We calculate density and mean nearest-neighbour distance for 15 crystals that contain aluminium with r2SCAN, using VASP 6.6.1, and list them below. The mean atomic mass is not a calculated result. It follows from the formula.

```
crystal,structure,mean atomic mass (u),density (g/cm³),mean nearest-neighbour distance (Å)
AlGa3,Cu3Au type,59,5.74,2.891
Ti3Al4,I4/mmm,36,3.70,2.764
Ti5Al10Rh,P4mm,38,4.11,2.741
NaAlGe,half-Heusler,41,3.25,2.730
AlGa,Pnma,48,4.51,2.619
Al2Cu,C2/m,39,4.60,2.611
Al4CuRu,I422,45,4.99,2.538
Al5Ga3As8,P1,59,4.29,2.455
Al2Ga2SbAs2P,C2,62,4.36,2.442
AlCoGe,P4/nmm,53,6.03,2.406
Al3InSb3N,R3m,72,4.86,2.279
AlIn5N6,P3m1,57,6.42,2.090
AlGaAsN,Pm,46,4.38,2.033
Sc3Al3Ga2N8,P3m1,29,3.99,1.952
YSc2AlSi4O14,C2,25,3.60,1.704
```

Of all entries, YSc2AlSi4O14 shows the smallest mean nearest-neighbour distance, 1.704 Å, and AlGa3 the largest mean nearest-neighbour distance, 2.891 Å. Knowing the mean nearest-neighbour distance of a crystal here says little about its mean atomic mass.